Here are 12 crystals that contain silicon together with their maximum atomic spin moment and degree of spin polarisation near the Fermi level. These values are calculated, not measured: the method is PBE, and the program is SIESTA. The atomic positions and cell shapes were taken from a relaxation with PBEsol.

```
crystal         structure  max. spin moment of an atom (μB)  degree of spin polarisation (%)
VNiSi        half-Heusler                              0.86                             84.2
Fe2NiSi             F-43m                              2.63                             48.7
La2FeSiO6          P4/mmm                              2.52                             45.7
CoPt5Si2Ge             Pm                              0.52                             36.8
Mn2SiGe              P2_1                              1.17                             36.1
Co3NiSi2             Amm2                              0.87                             33.5
Co3RuSi4               R3                              0.20                             30.3
ZrCoNiSi2           I-4m2                              0.46                             11.2
Zr3Co3SiGe2           P-6                              0.25                              8.5
LiRu3Si2           P6/mmm                              0.36                              4.9
Hf3Co3SiGe2           P-6                              0.23                              4.4
Co2Ru2Si3Ge            Pm                              0.46                              2.5
```

There is a clear tendency here: where the maximum atomic spin moment is larger, the degree of spin polarisation near the Fermi level is usually higher too. A departure from this is found for Co2Ru2Si3Ge and Co3RuSi4. Although the maximum atomic spin moment of Co2Ru2Si3Ge is larger (0.46 μB versus 0.20 μB), its degree of spin polarisation near the Fermi level is lower (2.5 % versus 30.3 %).